Ionisation energy and electron affinity of films that contain indium

For 14 films that contain indium, the ionisation energy and electron affinity given below were obtained from r2SCAN calculations performed with the unnamed plane-wave code. Structural relaxation had been carried out beforehand using PBE.

```
crystal,crystal structure,film,ionisation energy (eV),electron affinity (eV)
GaInSe3(11-20),R3c,3.4 Å,6.26,5.4
GaIn3N4(010),Cm,7.0 Å,5.58,4.7
In5AsN4(100),Imm2,3.7 Å,5.44,4.0
InCuSe2(110),I-42d,4.1 Å,5.41,4.0
In5As4N(11-20),R3m,8.5 Å,5.27,4.5
In2AsP(11-20),R3m,10.7 Å,5.25,4.1
Ga2InAs3(010),Imm2,18.7 Å,5.13,4.4
ScAlIn2N4(010),Cm,3.4 Å,5.10,3.2
GaIn5As6(010),Cm,13.0 Å,5.07,4.3
GaIn4Sb5(11-20),R3m,4.6 Å,5.05,3.8
Ga2InSbAs2(11-20),P3m1,10.7 Å,5.01,4.1
AlGaInBSb4(010),Cm,6.4 Å,4.99,4.9
Al2Ga2InSb5(11-20),R3m,6.7 Å,4.95,4.6
In2CO(11-20),R3m,5.5 Å,4.81,4.8
```

The electron affinity ranges from 3.2 eV for ScAlIn2N4(010) to 5.4 eV for GaInSe3(11-20). Within this set, the electron affinity does not vary in any consistent way with the ionisation energy. Comparable values of the ionisation energy (5.10 eV for ScAlIn2N4(010), 5.07 eV for GaIn5As6(010)) are accompanied by distinctly different values of the electron affinity (3.2 eV and 4.3 eV).